Calculated c-axis lattice thermal conductivity at 300 K, elastic constant C13, minimum optical phonon frequency and elastic constant C11 of crystals of space group P3m1

We calculated the c-axis lattice thermal conductivity at 300 K, elastic constant C13, minimum optical phonon frequency and elastic constant C11 of 15 crystals of space group P3m1 using PET-OMAD-S as implemented in UPET, and the results are collected in the following table.

| crystal | c-axis lattice thermal conductivity at 300 K (W/(m K)) | C13 (GPa) | min. optical phonon at Γ (cm⁻¹) | C11 (GPa) |
|---|---|---|---|---|
| SiC | 220 | 55 | 158 | 460.08 |
| YScInN3 | 7 | 93 | 106 | 335.34 |
| ZrGeC2 | 24 | 107 | 106 | 249.51 |
| MgZnO2 | 30 | 97 | 122 | 193.80 |
| ZnCdO2 | 2 | 93 | 64 | 145.50 |
| Al2Ga4As3P3 | 20 | 32 | 39 | 129.20 |
| Ga6Sb2AsP3 | 9 | 34 | 34 | 113.46 |
| Al6SbAs4P | 14 | 36 | 38 | 110.78 |
| AlIn2As3 | 10 | 32 | 38 | 99.19 |
| Cd2HgS3 | 1 | 44 | 27 | 86.82 |
| Mg2Zn2TeS3 | 3 | 37 | 45 | 82.46 |
| MgCd2Se3 | 4 | 36 | 30 | 72.01 |
| Cd6Te3Se2S | 2 | 33 | 19 | 64.11 |
| MgCd2Te3 | 4 | 27 | 25 | 58.19 |
| MgHgTe2 | 1 | 25 | 21 | 53.79 |

The elastic constant C11 and the c-axis lattice thermal conductivity at 300 K tend to increase together, so that crystals whose elastic constant C11 is higher mostly show a higher c-axis lattice thermal conductivity at 300 K. For YScInN3 and Al2Ga4As3P3 the tendency does not hold. With 335.34 GPa, the elastic constant C11 of YScInN3 is higher than the 129.20 GPa of Al2Ga4As3P3, yet its c-axis lattice thermal conductivity at 300 K, 7 W/(m K), is lower than 20 W/(m K).